Table of density of states near the Fermi level, defect formation energy and maximum shift of a host atom for point defects in crystals that contain tin

Listed below are 12 point defects in crystals that contain tin with their density of states near the Fermi level, defect formation energy and maximum shift of a host atom, all calculated with LDA using the unnamed plane-wave code.

| crystal | crystal structure | defect | DOS within 0.4 eV of the Fermi level (states/eV per atom) | defect formation energy (eV) | max. shift of a host atom (Å) |
|---|---|---|---|---|---|
| Cu3Au3Sn2 | Amm2 | Au-on-Cu antisite (11-fold site), cell of 32 atoms | 0.29 | -0.153 | 0.4 |
| Si3Ge3Sn2C2 | R3m | Sn vacancy (4-fold site), cell of 29 atoms | 0.21 | -0.701 | 0.6 |
| Cu3Ag3Sn2 | Pmm2 | Ag vacancy (site 2 of 2), −0.75% biaxial strain in the (100) plane, cell of 31 atoms | 0.27 | 0.145 | 0.3 |
| Cu3AuSn4 | C2 | Cu vacancy (site 2 of 3), cell of 31 atoms | 0.34 | 0.473 | 0.2 |
| Cu3Au4PdSn4 | C2/m | Pd-on-Cu antisite (site 1 of 3), cell of 36 atoms | 0.34 | -0.721 | 0.2 |
| Si3Ge4Sn | P3m1 | Sn interstitial, cell of 33 atoms | 0.15 | 1.652 | 1.9 |
| Si4GeSn3 | P-43m | Sn vacancy, cell of 31 atoms | 0.24 | 3.074 | 0.6 |
| GeSn3C2 | I-4m2 | Sn vacancy (2-fold site), cell of 29 atoms | 0.25 | 0.835 | 1.0 |
| SiSn | Cm | Sn vacancy (site 3 of 4), cell of 31 atoms | 0.20 | 1.252 | 0.6 |
| GeSn3 | P2/m | Ge vacancy, cell of 31 atoms | 0.24 | 0.973 | 2.1 |
| Si3GeSnC3 | P3m1 | Si vacancy (site 1 of 3), cell of 31 atoms | 0.17 | 4.105 | 0.3 |
| Cu2AgSn | P2_1/m | Ag vacancy, cell of 31 atoms | 0.26 | 0.408 | 0.2 |

The defect formation energy tends to fall as the density of states near the Fermi level rises across the table. The Cu vacancy in Cu3AuSn4 has a higher density of states near the Fermi level than the Sn vacancy in Si3Ge3Sn2C2, 0.34 states/eV per atom against 0.21 states/eV per atom. Its defect formation energy is nevertheless higher, 0.473 eV against -0.701 eV.

All defects are neutral. Their energies refer to atoms exchanged with the pure elements.